**Electron affinity and ionisation energy for single layers**

Calculations with WC in Quantum ESPRESSO gave the electron affinity and ionisation energy shown here. The table contains 20 single layers. These calculations start from structures relaxed with PBE.

| crystal | electron affinity (eV) | ionisation energy (eV) |
|---|---|---|
| CrCl3 | 5.0 | 6.63 |
| Hf3SnS8 | 6.5 | 6.55 |
| Sc4Se3S3 | 5.0 | 6.50 |
| TiSn2S6 | 5.9 | 6.44 |
| PtS2 | 4.6 | 6.35 |
| CoCl2 | 6.1 | 6.24 |
| As2S3 | 3.8 | 6.00 |
| MoS2 | 4.3 | 5.96 |
| CrI3 | 4.6 | 5.80 |
| PtSe2 | 4.4 | 5.78 |
| BiSbSe3 | 5.2 | 5.67 |
| MoSe2 | 4.0 | 5.43 |
| Bi3AsTe3Se3 | 4.8 | 5.43 |
| Bi3SbTe3Se3 | 5.0 | 5.40 |
| GeBiSbTe4 | 4.3 | 5.15 |
| SbAsTe2Se | 4.3 | 5.00 |
| PtTe2 | 4.1 | 4.83 |
| GeSe | 3.5 | 4.60 |
| GeTe | 3.5 | 4.31 |
| PbS | 2.9 | 4.22 |

The largest value of the ionisation energy is 6.63 eV, for CrCl3. The smallest is 4.22 eV, for PbS. A larger electron affinity tends to go with a higher ionisation energy. The rule does not hold for every pair.

Bi3SbTe3Se3 and As2S3 form an exception. The electron affinity of Bi3SbTe3Se3 is 5.0 eV, against 3.8 eV for As2S3. The ionisation energy of Bi3SbTe3Se3 is 5.40 eV, which is lower than the 6.00 eV of As2S3. Split the table by whether the crystals contain germanium. The 3 that do have a mean ionisation energy of 4.69 eV. The others average 5.78 eV.